### Films that contain arsenic and their calculated work function and density of states near the Fermi level

For 16 films that contain arsenic, we calculated the work function and density of states near the Fermi level with PBEsol, using VASP. The results are collected in the table below.

| crystal | crystal structure | film | work function (eV) | DOS within 0.2 eV of the Fermi level (states/eV per atom) |
|---|---|---|---|---|
| Co2AsI(11-20) | P-6m2 | 7.2 Å | 4.5 | 1.229 |
| BaCo2As2(101) | I4/mmm | 3.7 Å | 4.3 | 0.995 |
| VMn2CrAs4(010) | – | 12 Å, V at the surface | 3.7 | 0.880 |
| LiCoAs(001) | P4/nmm | 6.1 Å | 3.0 | 0.786 |
| CaCo2As2(101) | – | 11 Å, As at the surface | 4.6 | 0.709 |
| LaRu2As2(100) | I4/mmm | 8.4 Å | 4.1 | 0.709 |
| NiAs(10-10) | NiAs type | 9.4 Å | 4.9 | 0.684 |
| BaRh2AsP(100) | I4mm | 5.9 Å | 4.0 | 0.683 |
| Fe2BiAs3(100) | – | 10 Å, Bi at the surface | 4.2 | 0.656 |
| Fe2Sb3As(010) | – | 13 Å, As at the surface | 4.6 | 0.631 |
| NbWSi2As2(100) | – | 8 Å, As at the surface | 4.8 | 0.513 |
| Al5As3N2(11-20) | – | 9 Å, N at the surface | 5.8 | 0.508 |
| Al2BSbAs2(010) | – | 11 Å, Sb at the surface | 3.9 | 0.189 |
| Bi3As2P(100) | – | 11 Å, P at the surface | 4.5 | 0.182 |
| GaIn2AsN2(010) | Imm2 | 7.5 Å | 4.2 | 0.175 |
| RbCd4As3(11-20) | R-3m | 11.2 Å | 4.1 | 0.075 |

Within this table, the work function and the density of states near the Fermi level show no clear relation. The work function ranges from 3.0 eV for LiCoAs(001) to 5.8 eV for Al5As3N2(11-20).